This table holds band gaps for 9 crystals of four elements. The values come from HSE06@PBE calculations in GPAW 26.7.0. Before these calculations, each structure was relaxed with PBEsol. The column for mean atomic mass is derived from the formula alone.

```
crystal,mean atomic mass (u),band gap (eV)
HfGe2SnO6 (I4/m),54,2.6
ZrHf5N6O3 (Cm),74,3.2
NaLiTa2O6 (Fm-3m),49,4.1
CsLiTa2O6 (R3m),60,4.5
BaCaSb4O12 (P-31m),48,4.7
CsLaMoO5 (P4/nmm),56,4.9
MgCdW2O8 (P2),53,4.9
Ca2HfSnO6 (Fm-3m),47,5.4
Na2TaNbO6 (C2),42,5.9
```

Crystals with a larger band gap mostly have a lower mean atomic mass. One exception: CsLaMoO5 has a larger band gap than NaLiTa2O6 (4.9 eV against 4.1 eV), while its mean atomic mass is higher (56 u against 49 u).

Na2TaNbO6 has the largest band gap in the table (5.9 eV), and HfGe2SnO6 has the smallest (2.6 eV). Averaged over the 3 crystals that contain hafnium, the band gap is 3.7 eV. The remaining crystals average 4.8 eV.